Below, 10 films with (010) faces are listed together with their electron affinity, ionisation energy and band gap, which were obtained from PBE+D3 calculations in VASP. The crystal structures had been relaxed with PBE before these calculations were made.

```
crystal            crystal structure    film  electron affinity (eV)  ionisation energy (eV)  band gap (eV)
Mg2ZnCdO4(010)                  Amm2  12.0 Å                     4.4                    5.45          1.040
BaPSe3(010)                   P2_1/c   8.1 Å                     4.2                    4.33          0.150
AlGaIn3As3N2(010)                 Cm   7.8 Å                     4.3                    5.00          0.718
AlGa2P3(010)                    Imm2  11.7 Å                     4.3                    5.50          1.200
Si2GeN4(010)                  P2_1/m   6.0 Å                     4.7                    6.17          1.463
SiGeO4(010)                   P2_1/c   8.7 Å                     5.6                    8.39          2.802
GeSnO4(010)                     Cmmm  13.3 Å                     6.6                    7.42          0.831
Cd2SnO4(010)                    Pbam   5.1 Å                     4.7                    5.62          0.906
SiGeN2O(010)                      Cm   7.5 Å                     4.9                    6.44          1.528
LiInSe2(010)                  Pna2_1  12.8 Å                     4.2                    6.03          1.793
```

The largest band gap in the table is found for SiGeO4(010) (2.802 eV), the smallest for BaPSe3(010) (0.150 eV). A tendency is seen for the band gap to rise with the ionisation energy: a higher ionisation energy mostly goes with a larger band gap. This tendency is not followed by GeSnO4(010) and AlGa2P3(010). Although GeSnO4(010) has the higher ionisation energy (7.42 eV, compared with 5.50 eV for AlGa2P3(010)), its band gap of 0.831 eV is smaller than the 1.200 eV of AlGa2P3(010). Among the crystals, 3 contain silicon. Their mean band gap is 1.931 eV, against 0.948 eV for the remainder.